**Computed maximum zone-centre phonon frequency without LO shift, transverse speed of sound and density of crystals of three elements**

Below are the maximum zone-centre phonon frequency without LO shift, transverse speed of sound and density of 15 crystals of three elements, all calculated with SevenNet-l3i5 using SevenNet.

| crystal | structure | max. phonon at Γ, no LO shift (cm⁻¹) | transverse speed of sound (km/s) | density (g/cm³) |
|---|---|---|---|---|
| CoNi3Cu8 | Pm-3m | 263 | 0.511 | 7.6 |
| CdCoO3 | C2/c | 568 | 1.626 | 6.3 |
| ScCuTe2 | P3m1 | 233 | 1.722 | 5.7 |
| Fe2BiP | P-6m2 | 316 | 1.807 | 9.1 |
| HfCrSb2 | P-3m1 | 190 | 1.868 | 8.8 |
| Sn4TeS7 | R3m | 297 | 1.893 | 4.4 |
| Ca5Te4O | I4/mmm | 442 | 2.136 | 4.1 |
| TiSn3S8 | R-3m | 299 | 2.282 | 3.9 |
| Al5CuIr | Cm | 395 | 2.476 | 6.1 |
| Ge2SeS | R-3m | 213 | 2.533 | 4.9 |
| CdGeN2 | R3m | 746 | 2.684 | 6.3 |
| MgHfO3 | Cm | 663 | 2.737 | 7.6 |
| SiSn3O8 | C2 | 862 | 2.807 | 5.3 |
| CrW7N8 | P3m1 | 605 | 2.891 | 15.0 |
| ScNbO4 | P2_1 | 760 | 4.120 | 4.9 |

The transverse speed of sound and the maximum zone-centre phonon frequency without LO shift tend to move together in this set: crystals with a higher transverse speed of sound usually have a higher maximum zone-centre phonon frequency without LO shift. Ge2SeS does not follow this: its transverse speed of sound is higher than that of CdCoO3 (2.533 km/s against 1.626 km/s), yet its maximum zone-centre phonon frequency without LO shift is lower (213 cm⁻¹ against 568 cm⁻¹).